**Calculated minimum direct gap, electron affinity and ionisation energy for sheets that contain antimony**

We calculate the minimum direct gap, electron affinity and ionisation energy of 7 sheets that contain antimony with LDA, using CP2K 2026.2, and collect the results below. Before these runs, r2SCAN+D3(BJ) relaxes each crystal structure.

| crystal | form | minimum direct gap (eV) | electron affinity (eV) | ionisation energy (eV) |
|---|---|---|---|---|
| Bi2Sb2Te5Se | 3 layers | 0.34 | 4.8 | 5.2 |
| BiSb5Te9 | single layer | 0.93 | 4.6 | 5.3 |
| In2Bi2Sb2Te9 | 2 layers | 0.40 | 5.0 | 5.3 |
| Sb6Te7Se2 | single layer | 0.84 | 4.7 | 5.3 |
| Bi5SbTe9 | 2 layers | 0.58 | 4.7 | 5.3 |
| Bi3SbTe6 | single layer | 1.07 | 4.6 | 5.4 |
| SbBr3 | 4 layers | 2.59 | 4.4 | 7.0 |

The minimum direct gap and the electron affinity mostly move in opposite directions across the table. Compare In2Bi2Sb2Te9 and Bi2Sb2Te5Se. The minimum direct gap of In2Bi2Sb2Te9 is larger, 0.40 eV against 0.34 eV, yet its electron affinity of 5.0 eV is larger than the 4.8 eV of Bi2Sb2Te5Se. SbBr3 tops the table in minimum direct gap with 2.59 eV. Bi2Sb2Te5Se sits at the bottom with 0.34 eV.